The table lists the volume per atom and density of 8 crystals of space group Cmcm, calculated with PET-MAD-S 1.6 in UPET 0.3.1. The column for mean atomic mass is derived from the formula and does not depend on the calculations.

```
crystal,mean atomic mass (u),volume per atom (Å³),density (g/cm³)
SrNiSO2,42.1,15.02,4.65
VB,30.9,9.00,5.70
ZrSi2,49.1,16.74,4.87
TaNbO5,50.6,18.75,4.48
TiSi2,34.7,14.12,4.08
TiCuGe,61.3,14.54,7.01
CaBi2,152.7,31.33,8.09
HfSi2,78.2,16.11,8.06
```

For the majority of entries, a larger volume per atom is accompanied by a higher mean atomic mass. The tendency does not hold for ZrSi2 relative to TiCuGe: with 16.74 Å³ against 14.54 Å³, ZrSi2 has the larger volume per atom, but its mean atomic mass of 49.1 u is lower than that of TiCuGe, 61.3 u.